In the following table, 9 crystals of space group Cmmm that contain platinum are compared by their longitudinal speed of sound, minimum optical phonon frequency and maximum zone-centre phonon frequency without LO shift. These values come from calculations with MACE-MPA-0 in MACE. Unlike the other columns, the mean atomic mass was not calculated in the runs but simply worked out from the formula.

| crystal | longitudinal speed of sound (km/s) | mean atomic mass (u) | min. optical phonon at Γ (cm⁻¹) | max. phonon at Γ, no LO shift (cm⁻¹) |
|---|---|---|---|---|
| Cu5Pt | 4.42 | 85.47 | 113.45 | 220 |
| CoCu2Pt | 4.52 | 95.28 | 76.46 | 239 |
| MnFePdPt | 4.53 | 103.07 | 73.13 | 235 |
| MnFeNiPt | 4.67 | 91.14 | 77.29 | 237 |
| FeCo5Pt6 | 4.91 | 126.75 | 10.10 | 229 |
| Fe2NiPt | 5.12 | 91.37 | 99.64 | 256 |
| Al4Ni3Pt | 5.63 | 59.89 | 92.45 | 355 |
| Al4CoPtRh2 | 5.79 | 70.97 | 92.58 | 356 |
| Al4CoPtRu2 | 6.25 | 70.51 | 100.18 | 374 |

- The highest longitudinal speed of sound is found for Al4CoPtRu2 and the lowest for Cu5Pt, with values of 6.25 km/s and 4.42 km/s.
- The longitudinal speed of sound and the maximum zone-centre phonon frequency without LO shift seem to follow each other: in most cases, a crystal with a higher longitudinal speed of sound also has a higher maximum zone-centre phonon frequency without LO shift.
- FeCo5Pt6 departs from this tendency: its longitudinal speed of sound is higher than that of CoCu2Pt (4.91 km/s against 4.52 km/s), yet its maximum zone-centre phonon frequency without LO shift is lower (229 cm⁻¹ against 239 cm⁻¹).
- The mean longitudinal speed of sound is 5.89 km/s for the 3 crystals that contain aluminium and 4.70 km/s for the others.